### Calculation results for films that contain lithium, mean nearest-neighbour distance, ionisation energy, surface energy and band gap

This table holds calculated mean nearest-neighbour distance, ionisation energy, surface energy and band gap for 11 films that contain lithium. The method was PBEsol, run in GPAW 26.7.0.

```
crystal         crystal structure    film  mean nearest-neighbour distance (Å)  ionisation energy (eV)  surface energy (J/m²)  band gap (eV)
RbLiSe(100)                P4/nmm  16.0 Å                                2.830                     4.0                    0.4          2.118
LiI(110)                rock salt  12.8 Å                                2.816                     5.8                    0.2          3.718
NaLiCl2(110)               P4/mmm  13.4 Å                                2.598                     6.7                    0.1          5.337
Li2Se(111)           antifluorite  17.2 Å                                2.569                     4.5                    0.3          3.022
NaLi5P2(11-20)               P3m1   8.6 Å                                2.503                     3.5                    0.7          0.991
LiCl(001)               rock salt  12.8 Å                                2.498                     7.0                    0.2          5.909
Li3ICl2(100)               I4/mmm   7.8 Å                                2.488                     5.2                    0.2          3.276
Li2S(110)            antifluorite  10.1 Å                                2.419                     5.4                    0.6          3.354
NaLiS2(010)                  C2/m   4.6 Å                                2.381                     5.2                    0.4          1.805
Li3P(10-10)              P6_3/mmc   3.6 Å                                2.277                     3.1                    1.0          0.868
LiAlS2(11-20)                 R3m  11.3 Å                                2.228                     5.9                    0.4          2.158
```

In ionisation energy, LiCl(001) leads the table with 7.0 eV. Li3P(10-10) comes last with 3.1 eV. Where the ionisation energy is higher, the band gap is mostly larger too. Check LiAlS2(11-20) and Li3ICl2(100) for yourself. LiAlS2(11-20) has the higher ionisation energy (5.9 eV, against 5.2 eV for Li3ICl2(100)), yet its band gap (2.158 eV) is smaller than that of Li3ICl2(100) (3.276 eV). Of the crystals listed, 3 contain chlorine. Their ionisation energy averages 6.3 eV, against 4.7 eV for the others.